# Computed density of states near the Fermi level and volume per atom of crystals of space group P3m1

All values in this table were calculated with PBE+D3, using CP2K 2026.2. It covers the density of states near the Fermi level and volume per atom of 7 crystals of space group P3m1.

| crystal | DOS within 0.2 eV of the Fermi level (states/eV per atom) | volume per atom (Å³) |
|---|---|---|
| ZnGeAsP | 0.10 | 21.68 |
| GaInAsN | 0.11 | 19.48 |
| Si2GeSnC2 | 0.12 | 15.72 |
| In2PN | 0.13 | 20.80 |
| Sn2TeSeS2 | 0.24 | 26.32 |
| AlIn2AsN2 | 0.27 | 17.46 |
| GaBSbP3 | 0.29 | 19.64 |

The volume per atom was largest for Sn2TeSeS2 (26.32 Å³) and smallest for Si2GeSnC2 (15.72 Å³). The density of states near the Fermi level and the volume per atom appeared unrelated for this set.

It was not determined here whether each crystal could actually be produced. Some existed only as calculated structures.